### Computed work function and density of states near the Fermi level of films that contain platinum

For 12 films that contain platinum, the work function and density of states near the Fermi level were calculated at the r2SCAN+SOC level in the unnamed plane-wave code. The results are tabulated below. Before these calculations, all structures were relaxed with r2SCAN.

| crystal | crystal structure | film | work function (eV) | DOS within 0.2 eV of the Fermi level (states/eV per atom) |
|---|---|---|---|---|
| MgPd2Pt5(100) | I4/mmm | 5.8 Å | 5.08 | 1.2 |
| Al2Pt(311) | antifluorite | 3.6 Å | 4.32 | 0.7 |
| LaPt2Si2(110) | P4/nmm | 8.5 Å | 4.00 | 0.3 |
| SrPt2Si(11-20) | P6_222 | 10.3 Å | 3.70 | 0.3 |
| MgNbPt2(110) | P4/mmm | 6.1 Å | 4.39 | 0.5 |
| Ta8Pt(100) | I4/mmm | 9.6 Å | 3.90 | 1.0 |
| NbPt8(001) | I4/mmm | 3.9 Å | 5.51 | 0.8 |
| BaPt4Si4(100) | I4/m | 12.7 Å | 4.23 | 0.3 |
| Pt5Rh(110) | P4/mmm | 5.8 Å | 5.55 | 1.5 |
| InPt3(311) | Cu3Au type | 3.6 Å | 4.79 | 0.8 |
| PaPt3(0001) | P6_3/mmc | 10.1 Å | 4.38 | 0.7 |
| YPt2Ge2(110) | P4/nmm | 4.2 Å | 4.12 | 0.4 |

A mean density of states near the Fermi level of 0.3 states/eV per atom was found for the 3 crystals that contain silicon, compared with 0.8 states/eV per atom for the remainder. As a rule, where the density of states near the Fermi level was higher, the work function was larger too. The trend did not hold for Ta8Pt(100) compared with MgNbPt2(110). Although Ta8Pt(100) had the higher density of states near the Fermi level (1.0 states/eV per atom versus 0.5 states/eV per atom), its work function (3.90 eV) was smaller than that of MgNbPt2(110) (4.39 eV).